# Computed band gap, electron affinity, effective electron mass and energy above the bulk of selected sheets that contain hydrogen

For 6 sheets that contain hydrogen, the band gap, electron affinity, effective electron mass and energy above the bulk given here were calculated with r2SCAN+D3(BJ), using VASP.

```
crystal           form  band gap (eV)  electron affinity (eV)  electron mass (mₑ)  energy above the bulk (J/m²)
ScHO2         2 layers            4.9                     0.7                0.91                         0.932
MgH2O2        3 layers            4.1                     0.6                0.86                         0.674
CaH2O2    single layer            4.5                     0.8                0.76                         0.505
MgCdH4O4      2 layers            3.1                     1.2                0.47                         0.630
SnH4N2F2      2 layers            4.1                     2.1                0.42                         0.537
CdH2O2        3 layers            2.5                     2.0                0.33                         0.613
```

A tendency can be seen for the effective electron mass to be smaller in those crystals whose electron affinity is larger. One departure from this pattern concerns ScHO2 and MgH2O2. The electron affinity of ScHO2 is larger (0.7 eV against 0.6 eV), while its effective electron mass is larger (0.91 mₑ against 0.86 mₑ). The electron affinity ranges from 0.6 eV for MgH2O2 to 2.1 eV for SnH4N2F2.